Here we list 12 crystals of space group I-4m2 together with their elastic constant C44 and elastic constant C11. The values are results of PET-MAD-S 1.6 calculations that we run in UPET 0.3.1. We take the mean atomic mass from the formula, not from the calculations.

| crystal | C44 (GPa) | C11 (GPa) | mean atomic mass (u) |
|---|---|---|---|
| TiSi4C5 | 126 | 435.54 | 22.03 |
| YSc2InN4 | 136 | 330.43 | 43.71 |
| AlB2P3 | 112 | 254.73 | 23.59 |
| AlCuPt2 | 42 | 230.62 | 120.17 |
| TiAlAgRu | 69 | 198.00 | 70.95 |
| Ga2InAsP2 | 51 | 126.02 | 65.19 |
| Ge4Sn | 39 | 99.97 | 81.85 |
| MgZn4Te3Se2 | 32 | 86.78 | 82.66 |
| Hg5SeS4 | 20 | 74.47 | 121.02 |
| MgScS2I | 17 | 65.47 | 52.06 |
| MgHg4Te3Se2 | 20 | 63.68 | 136.74 |
| MgCd4Te3Se2 | 20 | 63.01 | 101.47 |

For elastic constant C11, the values run between 63.01 GPa for MgCd4Te3Se2 and 435.54 GPa for TiSi4C5. Most crystals that have a higher elastic constant C44 also show a higher elastic constant C11.

Compare MgCd4Te3Se2 with MgScS2I: MgCd4Te3Se2 has the higher elastic constant C44, 20 GPa against 17 GPa, while its elastic constant C11 of 63.01 GPa is lower than the 65.47 GPa of MgScS2I. On average, the elastic constant C11 comes to 69.73 GPa for the 4 crystals that contain magnesium and to 218.72 GPa for the rest.

The calculations do not establish that each crystal can be made, and a few of them exist only on paper.